**Comparing elastic constant C11, density, Young's modulus and volume per atom among crystals that contain strontium**

In this example we consider 9 crystals that contain strontium. For each of them the elastic constant C11, density, Young's modulus and volume per atom were calculated at the PET-OMat-S level using UPET 0.3.1, and the results are collected in the following table.

```
crystal                    C11 (GPa)  density (g/cm³)  Young's modulus (GPa)  volume per atom (Å³)
SrAl2 (cubic Laves)            98.68              3.3                  103.0                23.684
SrAlCdSi2 (P3m1)               70.61              3.8                   43.6                24.457
SrNi2O6 (P-31m)               130.13              4.4                   91.6                12.573
SrGaCuP2 (I-4m2)              141.11              4.8                   63.0                19.482
Sr2FeSeO6 (Fm-3m)             198.26              5.5                  169.3                12.176
SrGaNi2Si (I4mm)              136.80              5.7                   72.0                17.632
SrRuO3 (cubic perovskite)     237.92              6.3                  160.4                12.510
SrHfZn6Ge3 (P-6)              110.40              7.2                   83.6                18.458
BaSrHf2O6 (P4/mmm)            320.52              7.8                  244.5                14.498
```

The table suggests an inverse connection between elastic constant C11 and volume per atom. Crystals with a higher elastic constant C11 usually show a smaller volume per atom. Not every crystal fits this picture. For SrGaCuP2 the elastic constant C11 is 141.11 GPa, which is higher than the 130.13 GPa of SrNi2O6, but for SrNi2O6 the volume per atom is 12.573 Å³, and that of SrGaCuP2, 19.482 Å³, is larger. It is useful to divide the table into two groups. For the 4 crystals that contain oxygen, the mean elastic constant C11 is 221.71 GPa. For the other crystals it is 111.52 GPa.